**Point defects in crystals that contain oxygen, maximum atomic spin moment and gap between filled and empty levels**

For 11 point defects in crystals that contain oxygen I ran B3LYP calculations in VASP to get the maximum atomic spin moment and gap between filled and empty levels. The values are in the table. The structures are not relaxed at this level. I took them from a PBEsol relaxation done beforehand.

```
crystal    crystal structure                                           defect  max. spin moment of an atom (μB)  gap between filled and empty levels (eV)
Mg3ZnO4                 Cmmm  16.7% Sb, −1% biaxial strain in the (001) plane                               0.2                                     0.000
Sr2NiMoO6               I4/m                       In-doped, cell of 40 atoms                               1.7                                     0.000
WO3                   P4/ncc                                           25% Ce                               0.3                                     0.000
Na2TaNbO6                R-3              Na-on-Ta antisite, cell of 40 atoms                               0.4                                     0.000
SiGeO4               P-42_1m                     Ge vacancy, cell of 23 atoms                               0.5                                     0.319
HfWO5                   Pmm2                                             5% N                               0.6                                     1.094
TiO2                P4_2/mnm                     Ti vacancy, cell of 23 atoms                               0.9                                     1.379
GeC3O8                    C2                       Sb-doped, cell of 24 atoms                               0.2                                     1.954
CdTiO3                   R-3                                          16.7% N                               0.5                                     2.109
CsAgO                 I4/mmm                        P-doped, cell of 36 atoms                               0.3                                     2.170
SiO2                I4_1/amd                       Ag-doped, cell of 30 atoms                               0.4                                     2.319
```

Sorting by the maximum atomic spin moment does not bring the gap between filled and empty levels into any recognisable order.